Results on band gap, ionisation energy and electron affinity for sheets that contain hafnium

Calculations with VASP at the r2SCAN+rVV10 level have now been completed for 11 sheets that contain hafnium, and the table gives their band gap, ionisation energy and electron affinity. These results rest on structures relaxed earlier with PBE+D3(BJ).

```
crystal	form	band gap (eV)	ionisation energy (eV)	electron affinity (eV)
HfSn2S6	2 layers	1.290	7.149	5.858
ZrHf4S10	single layer	1.486	6.686	5.199
ZrHf2S6	2 layers	1.401	6.675	5.274
HfS2	2 layers	1.462	6.656	5.194
HfBrN	3 layers	2.172	6.415	4.243
HfSeS	3 layers	0.892	6.027	5.135
Zr2HfSe6	2 layers	0.600	5.825	5.225
ZrHf3Se8	2 layers	0.669	5.814	5.144
HfSe2	2 layers	0.742	5.802	5.060
Hf2TeSe3	2 layers	0.149	5.292	5.143
Hf3TeS5	single layer	0.171	5.139	4.968
```

For band gap, the range runs from 0.149 eV for Hf2TeSe3 up to 2.172 eV for HfBrN. Where the ionisation energy is higher, the band gap is usually larger too. For HfSn2S6 and HfBrN, things go the other way: HfSn2S6 leads in ionisation energy with 7.149 eV against 6.415 eV, but its band gap is smaller, at 1.290 eV compared with 2.172 eV.